This table holds calculated band gaps for 7 crystals that contain fluorine. The method is r2SCAN, and the program is GPAW. Structure relaxation was done separately, with r2SCAN+D3(BJ). Unlike the other columns, the mean atomic mass is taken from the formula alone.

| crystal | structure | band gap (eV) | mean atomic mass (u) |
|---|---|---|---|
| PF5 | P6_3/mmc | 8.592 | 21.0 |
| AsF5 | P6_3/mmc | 5.809 | 28.3 |
| SbF5 | P6_3/mmc | 5.105 | 36.1 |
| BiF5 | P6_3/mmc | 2.958 | 50.7 |
| BrF3 | Cmc2_1 | 2.696 | 34.2 |
| Sb2I2F11 | C2 | 0.000 | 47.1 |
| Ta2I2F11 | C2 | 0.000 | 55.0 |

Crystals with a larger band gap mostly have a lower mean atomic mass. BrF3 and SbF5 are one counterexample. The band gap of SbF5 (5.105 eV) is larger than that of BrF3 (2.696 eV), but the mean atomic mass of SbF5 (36.1 u) is higher than that of BrF3 (34.2 u). Down one group of the periodic table: PF5 8.592 eV, AsF5 5.809 eV, SbF5 5.105 eV, BiF5 2.958 eV. The band gap goes down at each step.